Calculated band gap, elastic constant C12 and elastic constant C13 of crystals that contain indium

The table below gives the band gap, elastic constant C12 and elastic constant C13 of 7 crystals that contain indium. All values come from RPBE calculations carried out in SIESTA.

```
crystal    structure  band gap (eV)  C12 (GPa)  C13 (GPa)
ScInO3           R32            2.6      127.4      93.04
In2O3           R-3c            0.7      116.0      84.82
GaInCu2O4      P-3m1            0.2       65.6      78.34
Sc3InN4       P4/mmm            0.4       47.6     106.97
AlGaInP3        P3m1            1.0       39.2      32.85
In2AsP          P3m1            0.0       34.1      24.31
Li3GaIn          R3m            0.0       11.7       3.50
```

- The band gap and the elastic constant C12 largely move together: where the band gap is larger, the elastic constant C12 is usually higher too.
- Compare AlGaInP3 with GaInCu2O4. The band gap of AlGaInP3 is larger (1.0 eV against 0.2 eV), while its elastic constant C12 is lower (39.2 GPa against 65.6 GPa).
- If we separate the 3 crystals that contain oxygen from the rest, their mean band gap is 1.2 eV, against 0.3 eV for the remainder.